The following data cover 10 crystals that contain sulfur. Their band gaps were calculated with PBE+D3(BJ), using GPAW. Before these calculations, the crystal structures were relaxed with r2SCAN. Unlike the other values, the mean atomic mass is fixed by the formula and was not calculated.

| crystal | structure | band gap (eV) | mean atomic mass (u) |
|---|---|---|---|
| ZnS | P3m1 | 2.2 | 48.7 |
| Cd5HgS6 | Cm | 0.8 | 79.6 |
| AgGaS2 | I-42d | 1.1 | 60.4 |
| Cd4TeSe2S | Cm | 0.3 | 95.9 |
| GeS2O6 | P2_1/c | 3.3 | 25.9 |
| Cd2SeS | Cm | 0.8 | 84.0 |
| Hg3TeSeS | Imm2 | 0.0 | 140.1 |
| SiGeSO3 | P1 | 3.7 | 30.1 |
| ZnHgSeS | P4/mmm | 0.0 | 94.3 |
| AlGaS3 | Cc | 2.3 | 38.6 |

Crystals with a higher mean atomic mass tend to have a smaller band gap. Cd4TeSe2S is an exception: its mean atomic mass is higher than that of ZnHgSeS (95.9 u against 94.3 u), yet its band gap is larger (0.3 eV against 0.0 eV). For the 4 crystals that contain selenium, the band gap averages 0.3 eV. The remaining entries average 2.2 eV.